Computed minimum direct gaps for crystals of space group P-4m2

We calculated the minimum direct gaps of 9 crystals of space group P-4m2 with revPBE, using Quantum ESPRESSO, and collected the results in the table below. Before the calculations, each structure was relaxed with PBE. The mean atomic mass comes straight from the formula, not from the calculations.

| crystal | mean atomic mass (u) | minimum direct gap (eV) |
|---|---|---|
| Rb3K3Au2O2 | 80 | 0.32 |
| YNbO4 | 41 | 2.12 |
| NbAlO4 | 31 | 2.22 |
| ZrTi3O8 | 30 | 2.27 |
| ZrHf3O8 | 63 | 4.45 |
| Hf3SnO8 | 65 | 2.44 |
| LaNbO4 | 49 | 2.12 |
| LuNbO4 | 55 | 2.14 |
| ScNbO4 | 34 | 2.18 |

The range of minimum direct gap runs from 0.32 eV for Rb3K3Au2O2 up to 4.45 eV for ZrHf3O8. Sorting by mean atomic mass leaves the minimum direct gap scattered without a visible pattern.